Below are 17 crystals that contain calcium. For each one the table gives the effective hole mass, minimum direct gap and effective electron mass, as calculated with GLLB-SC in GPAW 26.7.0. Before these calculations, the crystal structures were relaxed with PBEsol.

```
crystal    structure  hole mass (mₑ)  minimum direct gap (eV)  electron mass (mₑ)
CaHfAl2O6       Imm2            1.40                    7.159               1.288
CaH2            Pnma            1.75                    6.598               0.734
CaZrAl2O6        R32            1.23                    6.511               1.893
CaMg3H8         Immm            1.06                    6.355               0.690
CaSb2O6        P-31m            4.56                    5.845               0.497
CaSe       rock salt            0.48                    4.882               0.399
BaCa2Sb2       P-3m1            0.57                    2.774               0.534
CaMg2Sb2       P-3m1            0.27                    2.447               0.324
Ca3PN          Pm-3m            0.36                    2.428               0.365
Ca4Sb2O       I4/mmm            0.33                    2.363               0.255
Ca3AsN         Pm-3m            0.31                    2.250               0.330
Ca6SbPN2      P4/mmm            0.29                    1.946               0.302
CaZn2P2        P-3m1            0.26                    1.675               0.326
Ca3SbN         Pm-3m            0.25                    1.641               0.247
Ca3BiN         Pm-3m            0.19                    1.555               0.228
Ca5As3H     P6_3/mcm            0.26                    1.488               1.015
CaMg2Bi2       P-3m1            0.17                    1.435               0.071
```

Crystals with a larger effective hole mass tend to have a larger minimum direct gap as well, though there are exceptions. Exceptions exist. For CaSb2O6, the effective hole mass is 4.56 mₑ and the minimum direct gap 5.845 eV, for CaHfAl2O6 they are 1.40 mₑ and 7.159 eV, so the effective hole mass of CaSb2O6 is larger while its minimum direct gap is smaller. A mean minimum direct gap of 5.470 eV applies to the 4 crystals that contain oxygen, against 2.883 eV for all other entries. Calculations of this kind say nothing about whether all these crystals can be made. Some of them exist only as predictions.